Minimum direct gap, mean nearest-neighbour distance, ionisation energy and surface energy of films with (11-20) faces that contain phosphorus

Calculations with r2SCAN+D3(BJ)-ATM in the unnamed code give the minimum direct gap, mean nearest-neighbour distance, ionisation energy and surface energy of the 8 films with (11-20) faces that contain phosphorus shown in the table.

| crystal | crystal structure | film | minimum direct gap (eV) | mean nearest-neighbour distance (Å) | ionisation energy (eV) | surface energy (J/m²) |
|---|---|---|---|---|---|---|
| CsCd4P3(11-20) | R-3m | 8.7 Å | 0.82 | 2.69 | 4.16 | 0.55 |
| In4AsP3(11-20) | P3m1 | 6.3 Å | 1.54 | 2.54 | 5.62 | 0.75 |
| InP(11-20) | wurtzite | 8.4 Å | 1.89 | 2.51 | 5.61 | 0.74 |
| GaIn4P5(11-20) | R3m | 6.1 Å | 1.08 | 2.47 | 5.45 | 0.87 |
| Ga2SbP(11-20) | R3m | 8.3 Å | 1.48 | 2.41 | 5.07 | 0.65 |
| AlGaInP3(11-20) | P3m1 | 5.9 Å | 0.96 | 2.36 | 5.68 | 1.00 |
| ZnAlPS(11-20) | R3m | 13.4 Å | 2.37 | 2.30 | 6.07 | 0.91 |
| BP(11-20) | R-3m | 8.1 Å | 0.64 | 1.81 | 5.54 | 2.30 |

A larger mean nearest-neighbour distance mostly goes with a lower surface energy in this table. An exception: In4AsP3(11-20) has a larger mean nearest-neighbour distance than Ga2SbP(11-20) (2.54 Å and 2.41 Å), but the surface energy of In4AsP3(11-20), 0.75 J/m², is higher than that of Ga2SbP(11-20), 0.65 J/m². Reading down the mean nearest-neighbour distance column, the largest value is that of CsCd4P3(11-20), 2.69 Å, and the smallest value is that of BP(11-20), 1.81 Å.